This page collects calculated substitution energy, change in volume per atom, distance to the site's neighbours and maximum gap near the Fermi level for 19 gallium-doped crystals. The calculations used PBEsol as implemented in VASP.

| crystal | crystal structure | defect | substitution energy (eV) | change in volume (%) | mean distance to neighbours (Å) | max. gap near the Fermi level (eV) |
|---|---|---|---|---|---|---|
| CaCdC2O6 | R-3 | Ga-doped, cell of 40 atoms | 2.83 | 3.0 | 1.7602 | 3.4 |
| BaAl2Si2O8 | P-3 | Ga-doped, cell of 39 atoms | 6.14 | 1.7 | 1.8208 | 4.7 |
| Sr2MnO4 | I4/mmm | Ga-doped, cell of 28 atoms | 1.19 | 1.5 | 1.9650 | 0.7 |
| SiC | zinc blende | Ga-doped, cell of 32 atoms | 2.55 | 1.2 | 1.9973 | 1.3 |
| SiGe3O8 | R-3 | Ga-doped, cell of 24 atoms | 0.72 | 1.0 | 1.9973 | 1.8 |
| Mg3Al2O6 | R3m | Ga-doped, cell of 44 atoms | 3.13 | 0.9 | 1.9075 | 3.1 |
| AlN | P6_3/mmc | Ga-doped, cell of 32 atoms | 2.29 | 0.9 | 2.0183 | 3.1 |
| HfGeO4 | I4_1/a | Ga-doped, cell of 24 atoms | 1.63 | 0.9 | 1.8577 | 4.2 |
| ZrTi3O8 | Pm | Ga-doped, cell of 24 atoms | 6.27 | 0.8 | 1.9269 | 2.6 |
| Zn2GeSnO6 | R3 | Ga-doped, cell of 40 atoms | 1.27 | 0.6 | 1.9923 | 1.5 |
| ScAlN2 | P-3m1 | Ga-doped, cell of 48 atoms | 2.33 | 0.5 | 2.1252 | 0.2 |
| Si5Ge3 | R3m | Ga-doped, cell of 32 atoms | 0.39 | 0.4 | 2.3877 | 0.3 |
| AlInAsP | P3m1 | Ga-doped, cell of 36 atoms | 0.32 | 0.0 | 2.4548 | 0.7 |
| Al2AsP | R3m | Ga-doped, cell of 28 atoms | 0.35 | -0.1 | 2.4073 | 1.3 |
| GeNi2O4 | spinel | Ga-doped, cell of 28 atoms | -0.16 | -0.3 | 1.8799 | 0.3 |
| Si2SnO6 | C2 | Ga-doped, cell of 36 atoms | 1.16 | -0.7 | 1.8274 | 3.3 |
| SnC | P3m1 | Ga-doped, cell of 30 atoms | 0.27 | -1.5 | 2.0685 | 0.9 |
| RbCdF3 | cubic perovskite | Ga-doped, cell of 35 atoms | -0.41 | -1.8 | 1.9373 | 2.9 |
| SnSiO4 | Cmmm | Ga-doped, cell of 24 atoms | 0.61 | -2.1 | 1.9793 | 2.5 |

Crystals with a higher substitution energy mostly have a larger change in volume per atom as well. Ga-doped ZrTi3O8 and Ga-doped Sr2MnO4 break the pattern. Ga-doped ZrTi3O8 has the higher substitution energy, 6.27 eV to 1.19 eV, but its change in volume per atom is smaller, 0.8 % to 1.5 %. The same happens for Ga-doped ScAlN2 compared with Ga-doped SiGe3O8. With 2.33 eV against 0.72 eV, Ga-doped ScAlN2 has the higher substitution energy of the two, while its change in volume per atom (0.5 %) is smaller than that of Ga-doped SiGe3O8 (1.0 %). Crystals that contain tin (4 of them) average -0.9 % in change in volume per atom, compared with 0.7 % for the remaining entries. The pure elements serve as the reservoir for added or removed atoms, and all defects are neutral.